For 11 crystals that contain tellurium, the mean nearest-neighbour distance and minimum direct gap were obtained from LDA calculations in VASP 6.6.1 and are collected in the following table. The mean atomic mass in the table is not a result of the calculations but follows directly from the chemical formula.

```
crystal              mean nearest-neighbour distance (Å)  minimum direct gap (eV)  mean atomic mass (u)
In4TeSe2S (R3m)                                     2.64                    0.182                 97.11
Cd3HgTe4 (P-43m)                                    2.78                    0.232                131.03
SnPb5Te6 (C2/m)                                     3.16                    0.325                160.03
Pb4Te3Se (P-43m)                                    2.98                    0.532                161.32
HgTe (P3_221)                                       2.73                    0.546                164.09
MgTe (P6_3/mmc)                                     2.78                    0.552                 75.95
Mg5HgTe6 (P3m1)                                     2.77                    0.807                 90.64
Al2Ag2TeSe3 (C2)                                    2.46                    0.990                 79.28
Mg6Te2SeS3 (P31m)                                   2.49                    1.897                 48.02
Mg6Te4SeS (P3)                                      2.59                    1.919                 63.94
KTlTeCl6 (P4_2/mmc)                                 2.72                    2.385                 64.86
```

In most cases, the minimum direct gap is smaller where the mean atomic mass is higher. Contrary to this tendency, HgTe has a higher mean atomic mass than In4TeSe2S (164.09 u against 97.11 u), while its minimum direct gap is larger (0.546 eV against 0.182 eV). The smallest minimum direct gap is obtained for In4TeSe2S, with 0.182 eV, and the largest for KTlTeCl6, with 2.385 eV.

These calculations do not reveal whether each of the crystals can be produced. Several of them have so far been described only on paper.